# Properties of crystals of space group Im-3: lattice parameter a and density

The following entries cover 17 crystals of space group Im-3. Their lattice parameter a and density are calculated values, obtained with MACE-MPA-0 in MACE 0.3.16. The mean atomic mass requires no calculation beyond the formula itself.

<table>
<tr><th>crystal</th><th>a (Å)</th><th>density (g/cm³)</th><th>mean atomic mass (u)</th></tr>
<tr><td>Hf4Hg3SnO12</td><td>8.12</td><td>10.095</td><td>81.3</td></tr>
<tr><td>LaOs4Sb12</td><td>9.41</td><td>9.425</td><td>138.9</td></tr>
<tr><td>Hf4Cd3SnO12</td><td>8.06</td><td>8.631</td><td>68.1</td></tr>
<tr><td>Hf4Zn3SnO12</td><td>7.87</td><td>8.328</td><td>61.0</td></tr>
<tr><td>PrOs4P12</td><td>8.11</td><td>7.936</td><td>74.9</td></tr>
<tr><td>LaFe4Sb12</td><td>9.14</td><td>7.934</td><td>107.3</td></tr>
<tr><td>RhSb3</td><td>9.37</td><td>7.572</td><td>117.0</td></tr>
<tr><td>CoSb3</td><td>9.13</td><td>7.413</td><td>106.1</td></tr>
<tr><td>FeSb3</td><td>9.13</td><td>7.340</td><td>105.3</td></tr>
<tr><td>LaFe4As12</td><td>8.33</td><td>7.244</td><td>74.2</td></tr>
<tr><td>CoAs3</td><td>8.28</td><td>6.640</td><td>70.9</td></tr>
<tr><td>CaCu3Ru4O12</td><td>7.50</td><td>6.518</td><td>41.3</td></tr>
<tr><td>CaCu3Sn4O12</td><td>7.77</td><td>6.367</td><td>44.9</td></tr>
<tr><td>V4Mn3PbO12</td><td>7.59</td><td>5.822</td><td>38.4</td></tr>
<tr><td>EuRu4P12</td><td>8.10</td><td>5.791</td><td>54.6</td></tr>
<tr><td>CaV4Mn3O12</td><td>7.53</td><td>4.665</td><td>30.0</td></tr>
<tr><td>Al12Mo</td><td>7.53</td><td>3.263</td><td>32.3</td></tr>
</table>

No crystal in the table exceeds the lattice parameter a of LaOs4Sb12, which is 9.41 Å, and none falls below that of CaCu3Ru4O12, which is 7.50 Å. There is a general tendency for the lattice parameter a to be larger in crystals with a higher mean atomic mass.

One exception is Hf4Hg3SnO12: its mean atomic mass of 81.3 u is higher than the 74.2 u of LaFe4As12, but its lattice parameter a, 8.12 Å, is smaller than that of LaFe4As12, 8.33 Å. Another exception concerns PrOs4P12 and CoAs3. Of the two, PrOs4P12 has the higher mean atomic mass, 74.9 u as opposed to 70.9 u, whereas its lattice parameter a is smaller: 8.11 Å for PrOs4P12 and 8.28 Å for CoAs3. The 5 crystals that contain antimony have a mean lattice parameter a of 9.24 Å, against 7.90 Å for the others. For Hf4Zn3SnO12 7.87 Å, Hf4Cd3SnO12 8.06 Å, Hf4Hg3SnO12 8.12 Å, where one element moves down its group, the lattice parameter a grows throughout.